Crystals of space group P4/mbm and their mean nearest-neighbour distance and density

For 13 crystals of space group P4/mbm, the mean nearest-neighbour distance and density were obtained from PET-MAD-S 1.6 calculations carried out with UPET, and the results are collected in the following table.

```
crystal	mean nearest-neighbour distance (Å)	density (g/cm³)
Ga5W2	2.6593	10.70
Li2Sn5	3.0315	6.13
KSrCl3	2.9453	2.33
KCaI3	3.2251	3.50
KBaI3	3.4745	3.41
Mo3C2	2.2346	9.49
Ti3Si2	2.5009	4.36
Sc2InNi2	2.6374	6.34
Sr2HfRuO6	2.1271	7.15
Ta3Ru5B2	2.3299	13.42
Sc2Ni2Sn	2.6286	6.44
KSrI3	3.3358	3.49
RbSrCl3	2.9726	2.72
```

A larger mean nearest-neighbour distance is usually accompanied by a lower density in this table. Not every pair follows the trend. Ga5W2, whose mean nearest-neighbour distance is larger than that of Ti3Si2 (2.6593 Å versus 2.5009 Å), has a density of 10.70 g/cm³, which is higher than the 4.36 g/cm³ found for Ti3Si2. The mean nearest-neighbour distance ranges from 2.1271 Å for Sr2HfRuO6 to 3.4745 Å for KBaI3.